**Numerical experiment: band gap, lattice parameter a and formation energy of crystals of space group P31m that contain nitrogen**

Recorded below are the band gap, lattice parameter a and formation energy of 10 crystals of space group P31m that contain nitrogen. Every value was calculated with r2SCAN using VASP 6.6.1. It should be borne in mind that these calculations say nothing about whether every crystal listed can be synthesised. Some are known only on paper.

```
crystal        band gap (eV)   a (Å)  formation energy (eV/atom)
Ga3B2SbAs3N3           0.000  6.0740                      0.0119
Al2Ga3InSb3N3          0.000  6.3788                     -0.2148
In6P5N                 0.350  7.0281                     -0.2833
Al2Ga3InAs3N3          0.000  6.2389                     -0.4375
Al2Ga3InP3N3           0.000  6.1219                     -0.5590
TaNb2Cr3N6             0.000  5.4604                     -0.7500
Al3Ga2InN6             2.627  5.5473                     -1.0525
TaNbN                  0.000  5.2973                     -1.0654
Sc3Al3Ga5BN12          2.687  5.5239                     -1.1369
TiTaN                  0.000  5.2383                     -1.2841
```

- No crystal in the table exceeds In6P5N in lattice parameter a (7.0281 Å), and none falls below TiTaN (5.2383 Å).
- On the whole, the lattice parameter a is larger where the formation energy is higher.
- A departure from this is found for Ga3B2SbAs3N3 and In6P5N. Although the formation energy of Ga3B2SbAs3N3 is higher (0.0119 eV/atom versus -0.2833 eV/atom), its lattice parameter a is smaller (6.0740 Å versus 7.0281 Å).
- Down the group the lattice parameter a rises at each step: Al2Ga3InP3N3 6.1219 Å, Al2Ga3InAs3N3 6.2389 Å, Al2Ga3InSb3N3 6.3788 Å.